The table holds 10 boron vacancies in crystals that contain boron with their maximum shift of a host atom, outward shift of the neighbours and defect formation energy, all calculated with PBE using GPAW 26.7.0.

\begin{tabular}{lrrrrr}
\hline
crystal & crystal structure & defect & max. shift of a host atom (Å) & mean outward shift of neighbours (Å) & defect formation energy (eV) \\
\hline
B2PN & R3m & B vacancy (next to 1 N), cell of 27 atoms & 0.22 & 0.17 & 1.020 \\
MoB4 & Immm & B vacancy, cell of 24 atoms & 0.24 & 0.14 & 2.562 \\
LaAl2Ru2B & P4/mmm & B vacancy, cell of 23 atoms & 0.11 & 0.08 & 1.760 \\
HfB2 & P6/mmm & B vacancy, cell of 23 atoms & 0.04 & 0.04 & 3.603 \\
YB4 & P4/mbm & B vacancy (site 1 of 3), cell of 39 atoms & 0.24 & 0.03 & 2.030 \\
AlBAs2 & P-4m2 & B vacancy, cell of 31 atoms & 0.15 & 0.02 & 1.067 \\
WB2 & P6\_3/mmc & B vacancy (site 1 of 3), cell of 47 atoms & 0.06 & 0.01 & 2.536 \\
BAs & I-4m2 & B vacancy, −0.8\% biaxial strain in the (001) plane, cell of 31 atoms & 0.04 & -0.03 & 2.404 \\
BP & – & B vacancy, sheet, cell of 31 atoms & 0.08 & -0.08 & 4.151 \\
GaBBi2 & P3m1 & B vacancy, cell of 35 atoms & 0.54 & -0.13 & -2.386 \\
\hline
\end{tabular}

Of all rows, the B vacancy in B2PN shows the largest outward shift of the neighbours, at 0.17 Å. The smallest outward shift of the neighbours belongs to the B vacancy in GaBBi2, at −0.13 Å. There is no clear trend linking the maximum shift of a host atom to the outward shift of the neighbours across these rows. All defects are neutral, and the energies are for atoms exchanged with the pure elements.